# The change in volume per atom and distance to the site's neighbours of point defects in crystals that contain aluminium

The table below lists the change in volume per atom and distance to the site's neighbours of 12 point defects in crystals that contain aluminium, all calculated with CHGNet 0.3.0 in the chgnet package.

| crystal | crystal structure | defect | change in volume (%) | mean distance to neighbours (Å) |
|---|---|---|---|---|
| Al2In2SbAs2P | Pmm2 | 12.5% Se | 0.2 | 2.7072 |
| Al3Ni5 | Cmmm | 5% Cu, −2% biaxial strain in the (001) plane | 0.2 | 2.5911 |
| AlAs | wurtzite | Ge-doped, cell of 48 atoms | 0.1 | 2.4911 |
| AlGaSbP | P3m1 | 25% Cd | 1.4 | 2.7058 |
| Ti8Al4CN3 | P-3m1 | 11.1% O | -0.1 | 2.1125 |
| AlGaIn2N4 | Pm | C-doped, cell of 32 atoms | 0.6 | 2.0881 |
| AlCo | CsCl type | 6.25% Zn | 0.0 | 2.4871 |
| AlP | wurtzite | 12.5% S | -1.9 | 2.4415 |
| AlGa2P3 | P3m1 | 5.56% S | -0.2 | 2.4527 |
| ScAlN2 | R-3m | 12.5% Si | 15.2 | 2.4484 |
| AlNi | R-3m | 12.5% Co | -0.2 | 2.6106 |
| AlGa2As3 | Cmc2_1 | S-doped, cell of 24 atoms | -1.1 | 2.4617 |

The largest distance to the site's neighbours belongs to Al2In2SbAs2P with 12.5% Se (2.7072 Å), while C-doped AlGaIn2N4 has the smallest (2.0881 Å). Knowing the distance to the site's neighbours of a crystal here tells us little about its change in volume per atom.